Crystals of space group R3m that contain carbon compared by volume per atom, band gap and density

We calculated the volume per atom, band gap and density of 7 crystals of space group R3m that contain carbon with PBE. The calculations used the unnamed code. The table gives the results. Mean atomic masses are taken from the formula alone.

```
crystal  volume per atom (Å³)  band gap (eV)  mean atomic mass (u)  density (g/cm³)
Si6GeC7                10.738          1.705                  23.2              3.6
SiC3                    8.188          1.471                  16.0              3.3
Si6SnC7                11.287          0.814                  26.5              3.9
HfC                    15.906          0.667                  95.3              9.9
Si6PbC7                11.527          0.159                  32.8              4.7
Si5C3                  12.355          0.000                  22.1              3.0
K4ZnSeC                32.084          0.000                  44.7              2.3
```

Consider Si6GeC7 1.705 eV, Si6SnC7 0.814 eV, Si6PbC7 0.159 eV. Here one element is replaced by the next one down its group. Each step lowers the band gap. In most cases, a larger band gap goes with a smaller volume per atom. Si6GeC7 and SiC3 go against this trend. The band gap of Si6GeC7 is larger (1.705 eV against 1.471 eV). Yet its volume per atom is larger: 10.738 Å³ against 8.188 Å³.

Measured band gaps are usually larger than those calculated with PBE.